The table lists the calculated work function and density of states near the Fermi level of 8 films with (0001) faces. All values were obtained with PBE in PySCF. The structures used here were obtained from a previous relaxation with PBEsol.

```
crystal,crystal structure,film,work function (eV),DOS within 0.2 eV of the Fermi level (states/eV per atom)
Ru(0001),hcp,4.2 Å,5.0,1.210
Fe3Sn(0001),P6_3/mmc,6.4 Å,4.4,0.727
TaSi2(0001),P6_222,10.9 Å,4.4,0.701
CrSn2(0001),–,"7 Å, Cr at the surface",4.1,0.694
TaSiGe(0001),–,"9 Å, Si at the surface",4.5,0.646
TaAlGe(0001),–,"9 Å, Al at the surface",4.4,0.625
Al(0001),–,"7 Å, Al at the surface",4.1,0.375
Au(0001),hcp,12.0 Å,5.3,0.314
```

The density of states near the Fermi level ranges from 0.314 states/eV per atom for Au(0001) to 1.210 states/eV per atom for Ru(0001). When the crystals are compared by density of states near the Fermi level, no consistent trend in the work function is observed.